# Work function and density of states near the Fermi level for films that contain aluminium

The table lists work function and density of states near the Fermi level for 16 films that contain aluminium, calculated with r2SCAN in VASP 6.6.1. Before these calculations, each structure was relaxed with PBEsol.

```
crystal	crystal structure	film	work function (eV)	DOS within 0.2 eV of the Fermi level (states/eV per atom)
AlInPt2(110)	–	9 Å, In at the surface	3.994	0.444
TiAl2(010)	Cmmm	12.1 Å	4.354	0.436
AlWN2(11-20)	P3m1	7.4 Å	3.577	0.141
Al2CoCu(110)	P4/mmm	4.0 Å	4.735	0.770
Al2CuRu(110)	Cmme	4.3 Å	4.722	0.464
Al4CuPt(101)	P4/mmm	13.4 Å	4.367	0.378
MgAl2Cu(001)	Cmcm	3.5 Å	4.216	0.763
AlIn2Sb2N(100)	I-4m2	4.1 Å	4.394	0.180
Al3Cu4(100)	C2/m	8.4 Å	4.448	0.302
Al2Cu(001)	P2/m	6.6 Å	4.327	0.478
Al3Sn(100)	I4/mmm	10.6 Å	4.230	0.382
AlPt(001)	P2_13	4.9 Å	4.715	0.350
Ta7Al2W5(100)	–	11 Å, Al at the surface	3.488	0.636
TiAlN2(11-20)	P3m1	9.5 Å	3.053	0.304
AlCo(110)	CsCl type	8.0 Å	4.917	0.605
Al6Ni(11-20)	R-3m	7.0 Å	4.201	0.406
```

Work function ranges from 3.053 eV for TiAlN2(11-20) to 4.917 eV for AlCo(110). No clear trend links the work function to the density of states near the Fermi level in these crystals.